Below are the calculated bulk modulus and formation energy of 8 crystals of space group P3m1 that contain nitrogen. All values were obtained with PBE in the unnamed plane-wave code.

| crystal | bulk modulus (GPa) | formation energy (eV/atom) |
|---|---|---|
| HfNbCrN3 | 228 | -0.98 |
| AlBN2 | 244 | -0.91 |
| Al2PN | 111 | -0.67 |
| AlGa2AsN2 | 101 | -0.26 |
| B2PN | 214 | -0.23 |
| Ga2PN | 101 | -0.17 |
| GaIn2N3 | 132 | 0.00 |
| In2PN | 76 | 0.11 |

Crystals with a higher bulk modulus tend to have a lower formation energy. GaIn2N3 and AlGa2AsN2 run against this tendency: GaIn2N3 has the higher bulk modulus (132 GPa against 101 GPa), yet its formation energy is higher (0.00 eV/atom against -0.26 eV/atom). The formation energy ranges from -0.98 eV/atom for HfNbCrN3 to 0.11 eV/atom for In2PN.